## Maximum atomic spin moment and gap between filled and empty levels: results for point defects in crystals that contain lanthanum

Here are the calculated maximum atomic spin moment and gap between filled and empty levels of 6 point defects in crystals that contain lanthanum. Method: HSE06, run in the unnamed plane-wave code. Before the calculations, the structures were relaxed with PBE.

| crystal | crystal structure | defect | max. spin moment of an atom (μB) | gap between filled and empty levels (eV) |
|---|---|---|---|---|
| LaGd3O6 | Pm | N-doped, cell of 30 atoms | 6.87 | 2.34 |
| La2LuYO6 | Pm | N-doped, cell of 40 atoms | 0.75 | 2.32 |
| LaYTa2O8 | C2 | Zr-doped, cell of 48 atoms | 0.41 | 0.91 |
| LaCuO2 | R-3m | Cu interstitial, −1.5% biaxial strain in the (0001) plane, cell of 29 atoms | 0.11 | 0.87 |
| La2SbClF2 | P4mm | F vacancy, cell of 23 atoms | 0.05 | 0.45 |
| La2O3 | P-3m1 | N-doped, cell of 30 atoms | 0.73 | 0.00 |

Crystals with a larger maximum atomic spin moment mostly have a larger gap between filled and empty levels as well. Compare N-doped La2O3 and the Cu interstitial in LaCuO2. N-doped La2O3 has a larger maximum atomic spin moment (0.73 μB, against 0.11 μB for the Cu interstitial in LaCuO2), but a smaller gap between filled and empty levels (0.00 eV, against 0.87 eV). Across the table, the maximum atomic spin moment ranges from 0.05 μB for the F vacancy in La2SbClF2 to 6.87 μB for N-doped LaGd3O6.